## Table of density, mean nearest-neighbour distance and formation energy: crystals of space group P4mm that contain ruthenium

The following 6 crystals of space group P4mm that contain ruthenium were calculated with WC in SIESTA, and the table reports their density, mean nearest-neighbour distance and formation energy.

\begin{tabular}{lrrr}
\hline
crystal & density (g/cm³) & mean nearest-neighbour distance (Å) & formation energy (eV/atom) \\
\hline
Ti2Al2Ni2CuRu & 6.83 & 2.549 & -0.5202 \\
TiAlNiRu & 7.36 & 2.556 & -0.6831 \\
AlNiCuRu & 8.53 & 2.484 & -0.1815 \\
TaAlRhRu & 11.78 & 2.620 & -0.6792 \\
TiTaRhRu & 11.99 & 2.645 & -0.5708 \\
TaCuRhRu & 13.22 & 2.618 & -0.2843 \\
\hline
\end{tabular}

There is a general tendency for the density to increase along with the mean nearest-neighbour distance, with some departures from it. One departure concerns Ti2Al2Ni2CuRu and AlNiCuRu. The mean nearest-neighbour distance is 2.549 Å for Ti2Al2Ni2CuRu and 2.484 Å for AlNiCuRu, while the density is 6.83 g/cm³ and 8.53 g/cm³ respectively, so the density of Ti2Al2Ni2CuRu is lower despite the larger mean nearest-neighbour distance. Of all entries, TiTaRhRu shows the largest mean nearest-neighbour distance (2.645 Å). At the other end stands AlNiCuRu, with 2.484 Å.